### Survey of crystals that contain aluminium: effective hole mass, effective electron mass and minimum direct gap

Calculations with PBEsol+D3(BJ) in GPAW give the effective hole mass, effective electron mass and minimum direct gap of the 9 crystals that contain aluminium listed below. All calculations start from structures that had been relaxed with r2SCAN. Unlike the other columns, the mean atomic mass comes from the chemical formula, not from the calculations.

| crystal | structure | mean atomic mass (u) | hole mass (mₑ) | electron mass (mₑ) | minimum direct gap (eV) |
|---|---|---|---|---|---|
| InAlSb2 | P3m1 | 96 | 0.07 | 0.032 | 0.32 |
| Al4Sb2AsP | Pm | 57 | 0.21 | 0.125 | 0.39 |
| AlInCu2Te4 | I-4 | 97 | 0.14 | 0.055 | 0.46 |
| AlInAg2Te4 | I-4 | 108 | 0.18 | 0.064 | 0.54 |
| Al5SbAs4 | Imm2 | 56 | 0.34 | 0.318 | 0.84 |
| Al2SbAs | Pmn2_1 | 63 | 0.33 | 0.339 | 0.88 |
| AlGa2In3P6 | Cm | 58 | 0.19 | 0.104 | 0.93 |
| Al2SeS2 | Imm2 | 39 | 0.79 | 0.398 | 1.13 |
| AlGa5N6 | R3 | 38 | 0.47 | 0.196 | 2.33 |

The minimum direct gap ranges from 0.32 eV for InAlSb2 to 2.33 eV for AlGa5N6. There is a tendency for the minimum direct gap to be larger in crystals whose effective hole mass is larger. The tendency does not hold for Al4Sb2AsP and AlInAg2Te4. The effective hole mass of Al4Sb2AsP is larger (0.21 mₑ against 0.18 mₑ), but its minimum direct gap is smaller (0.39 eV against 0.54 eV). Another exception: Al5SbAs4 has a larger effective hole mass than AlGa2In3P6 (0.34 mₑ against 0.19 mₑ), yet its minimum direct gap is smaller, 0.84 eV compared with 0.93 eV. For the minimum direct gap, the mean is 0.56 eV over the 4 crystals that contain indium and 1.11 eV over all others.